### Mean nearest-neighbour distance, work function and density of states near the Fermi level of films that contain nickel: calculated values

The table lists 9 films that contain nickel together with their mean nearest-neighbour distance, work function and density of states near the Fermi level. All values were calculated with PBEsol in the unnamed code.

| crystal | crystal structure | film | mean nearest-neighbour distance (Å) | work function (eV) | DOS within 0.2 eV of the Fermi level (states/eV per atom) |
|---|---|---|---|---|---|
| NiPdSiGe(100) | Pmn2_1 | 3.4 Å | 2.243 | 4.7 | 0.5 |
| Ni4BiAs3(100) | Imm2 | 7.3 Å | 2.336 | 4.8 | 0.6 |
| CoNi2O3(001) | Immm | 8.9 Å | 1.957 | 4.9 | 1.1 |
| Fe5Ni2(100) | C2/m | 8.2 Å | 2.390 | 4.8 | 1.1 |
| Fe5CoNi2(010) | Cmm2 | 3.8 Å | 2.361 | 4.9 | 1.2 |
| Co2NiMo2(110) | I4/mmm | 7.4 Å | 2.408 | 4.5 | 1.4 |
| Ni4Pd(10-11) | R-3m | 8.8 Å | 2.404 | 4.9 | 1.6 |
| NiPd(110) | P4/mmm | 7.5 Å | 2.526 | 5.1 | 1.7 |
| DyNiSb(110) | half-Heusler | 4.4 Å | 2.525 | 3.2 | 2.5 |

Next we compare the density of states near the Fermi level with the mean nearest-neighbour distance. Crystals with a higher density of states near the Fermi level mostly have a larger mean nearest-neighbour distance as well. CoNi2O3(001) and Ni4BiAs3(100) run against this tendency. Although CoNi2O3(001) has the higher density of states near the Fermi level (1.1 states/eV per atom, compared with 0.6 states/eV per atom for Ni4BiAs3(100)), its mean nearest-neighbour distance of 1.957 Å is smaller than the 2.336 Å of Ni4BiAs3(100). Of all the crystals, NiPd(110) has the largest mean nearest-neighbour distance, with 2.526 Å. At the other end stands CoNi2O3(001), with 1.957 Å.